Net spin moment per atom outside the frozen 4f shells and volume per atom of crystals of space group I4/mmm that contain iron

For 10 crystals of space group I4/mmm that contain iron, net spin moment per atom outside the frozen 4f shells and volume per atom were calculated with PBE, using VASP 6.6.1. The results are tabulated below. The mean atomic mass column comes from the chemical formula, not from the calculations.

| crystal | net moment per atom, without frozen 4f (μB) | volume per atom (Å³) | mean atomic mass (u) |
|---|---|---|---|
| ErAl4Fe8 | 1.185 | 13.61 | 55.5 |
| TbV4Fe8 | 0.718 | 13.01 | 62.3 |
| NdGa8Fe4 | 0.491 | 15.14 | 71.2 |
| SmGa8Fe4 | 0.482 | 15.00 | 71.7 |
| HoAl4Ga4Fe4 | 0.440 | 14.60 | 59.6 |
| TbAl8Fe4 | 0.414 | 14.64 | 46.0 |
| Tm12Fe2Pb3 | 0.111 | 26.77 | 162.4 |
| Tb12Cd3Fe2 | 0.068 | 27.44 | 138.6 |
| Er12In3Fe2 | 0.033 | 26.54 | 144.9 |
| Tm12In2Fe3 | 0.015 | 25.30 | 142.6 |

Volume per atom and net spin moment per atom outside the frozen 4f shells tend to move in opposite directions: where volume per atom is larger, net spin moment per atom outside the frozen 4f shells is usually smaller. An exception: NdGa8Fe4 has a larger volume per atom than HoAl4Ga4Fe4 (15.14 Å³, 14.60 Å³), while its net spin moment per atom outside the frozen 4f shells of 0.491 μB is larger than the 0.440 μB of HoAl4Ga4Fe4. Net spin moment per atom outside the frozen 4f shells is largest for ErAl4Fe8, at 1.185 μB, and smallest for Tm12In2Fe3, at 0.015 μB.